**Computed density of states near the Fermi level and maximum atomic spin moment for crystals of space group P2_1**

Using VASP, PBE calculations were carried out for 6 crystals of space group P2_1. The table holds their calculated density of states near the Fermi level and maximum atomic spin moment.

| crystal | DOS within 0.2 eV of the Fermi level (states/eV per atom) | max. spin moment of an atom (μB) |
|---|---|---|
| FeMoGe2 | 0.778 | 1.87 |
| MnCrAlSb | 0.729 | 2.11 |
| Mn2AlP | 0.569 | 1.31 |
| Mn2AlAs | 0.569 | 2.22 |
| Mn2AlSb | 0.515 | 2.38 |
| MnPtSiGe | 0.490 | 1.58 |

No clear relation between the maximum atomic spin moment and the density of states near the Fermi level appeared in this table. Of all entries, FeMoGe2 gave the highest density of states near the Fermi level (0.778 states/eV per atom) and MnPtSiGe the lowest (0.490 states/eV per atom).